Table of density of states near the Fermi level and work function for films with (10-10) faces

Below are the density of states near the Fermi level and work function of 19 films with (10-10) faces. All values come from calculations with PBE in Quantum ESPRESSO.

```
crystal	crystal structure	film	DOS within 0.2 eV of the Fermi level (states/eV per atom)	work function (eV)
AuPdSn2(10-10)	P-3m1	14.7 Å	0.43	4.251
Zn(10-10)	–	12 Å, Zn at the surface	0.28	4.162
Pt3Te4S2(10-10)	–	10 Å, S at the surface	0.63	5.689
Sc2Al(10-10)	P6_3/mmc	12.7 Å	1.02	3.697
LaY(10-10)	NiAs type	9.6 Å	2.02	3.179
MnCrSe2(10-10)	P-3m1	9.9 Å	0.57	4.644
Ti(10-10)	–	14 Å, Ti at the surface	1.21	3.494
Pt2Te3S(10-10)	–	14 Å, S at the surface	0.52	5.560
TaNb2N3(10-10)	–	8 Å, Ta at the surface	0.48	3.966
TiTaN2(10-10)	P-3m1	5.1 Å	0.69	4.114
Pt2Te3Se(10-10)	–	14 Å, Se at the surface	0.43	5.310
Li5Bi(10-10)	R32	9.1 Å	0.37	2.951
Ru(10-10)	–	7 Å, Ru at the surface	1.47	4.815
HfNi2Sb(10-10)	P6_3/mmc	11.0 Å	0.65	3.807
NiPd(10-10)	R-3m	4.7 Å	1.73	4.895
ZnNiSn2(10-10)	P-3m1	14.7 Å	0.47	4.294
TiVC2(10-10)	R-3m	3.5 Å	0.43	3.793
Al5Mo(10-10)	P6_322	8.5 Å	0.53	4.112
Zr2HfN3(10-10)	P-3m1	11.2 Å	0.37	3.815
```

Comparing the work function with the density of states near the Fermi level, no clear pattern appears in these data. The highest density of states near the Fermi level belongs to LaY(10-10), at 2.02 states/eV per atom. The lowest density of states near the Fermi level belongs to Zn(10-10), at 0.28 states/eV per atom.